For 15 films that contain oxygen, the table gives the electron affinity, band gap and ionisation energy. These values come from calculations with PBE0@PBE, carried out in GPAW 26.7.0. For the structures themselves we relied on a previous relaxation with PBEsol.

```
crystal           crystal structure    film  electron affinity (eV)  band gap (eV)  ionisation energy (eV)
MgCd3O4(010)                   Amm2  13.0 Å                    4.78           2.28                   7.060
Ba2PbO4(001)                 I4/mmm  19.9 Å                    2.33           3.14                   5.471
MgSnO2(010)                  P2_1/m   7.0 Å                    2.23           3.47                   5.695
HfSiO4(110)                   F-43m   5.8 Å                    3.58           3.48                   7.062
NbNO(001)                    P2_1/c  10.2 Å                    4.30           3.61                   7.913
La2CdSnO6(001)               P2_1/c   6.0 Å                    2.70           4.24                   6.941
SrCaO4(100)                    I422   7.3 Å                    0.69           4.65                   5.338
Si2N2O(010)                  Cmc2_1   8.3 Å                    2.64           5.23                   7.872
Ga2O3(0001)                    R-3c   9.0 Å                    3.21           5.42                   8.632
ZrO2(100)                  P4_2/nmc   9.0 Å                    1.03           5.62                   6.647
Al3GaO6(11-20)                  R-3   9.7 Å                    3.42           5.69                   9.109
Li2TaNbO6(11-20)                R-3   5.2 Å                    2.43           6.06                   8.489
ZrHfO4(010)                      Pc   5.2 Å                    2.39           6.54                   8.923
MgWO4(001)                     P2/c   4.9 Å                    2.32           7.03                   9.352
CO2(0001)                    P3_121   7.7 Å                    2.60           8.43                  11.032
```

The largest band gap in the table belongs to CO2(0001), at 8.43 eV, and the smallest to MgCd3O4(010), at 2.28 eV. There is a tendency here: where the ionisation energy is higher, the band gap is mostly larger as well. One exception is MgCd3O4(010) compared with SrCaO4(100). Although the ionisation energy of MgCd3O4(010) is higher, at 7.060 eV against 5.338 eV, its band gap of 2.28 eV is smaller than the 4.65 eV of SrCaO4(100).